Crystals that contain hafnium and their calculated densities of states near the Fermi level

These 13 crystals that contain hafnium are listed with their densities of states near the Fermi level, which we calculated with PBEsol+SOC in VASP 6.6.1. The atoms sit where a prior r2SCAN relaxation put them. The formula alone gives the mean atomic mass. It does not depend on the calculations. Calculations like these do not tell us whether all of these crystals can actually be made. Some of them exist only on paper.

| crystal | structure | mean atomic mass (u) | DOS within 0.2 eV of the Fermi level (states/eV per atom) |
|---|---|---|---|
| ZrHfSiGe | P2_1/m | 93 | 0.29 |
| HfTi2NbN4 | P4/mmm | 53 | 0.39 |
| HfSi2 | P6_422 | 78 | 0.37 |
| HfTaSiGe | P2_1/m | 115 | 0.43 |
| KBaHf2O6 | Fm-3m | 63 | 0.60 |
| HfNbSiGe | P2_1/m | 93 | 0.43 |
| HfNbMo2N4 | P4/mmm | 65 | 0.61 |
| Sc2HfN3 | P-3m1 | 52 | 0.18 |
| HfTi3N4 | Pmmm | 47 | 0.39 |
| HfTiF6 | Fm-3m | 43 | 0.73 |
| HfNbC2 | P4/mmm | 74 | 0.31 |
| ZrHfTi2N2 | Amm2 | 66 | 0.50 |
| Hf3TiN4 | Pmmm | 80 | 0.35 |

There is no clear pattern between density of states near the Fermi level and mean atomic mass across these crystals. HfTiF6 has the highest density of states near the Fermi level in the table, 0.73 states/eV per atom, while Sc2HfN3 has the lowest, 0.18 states/eV per atom.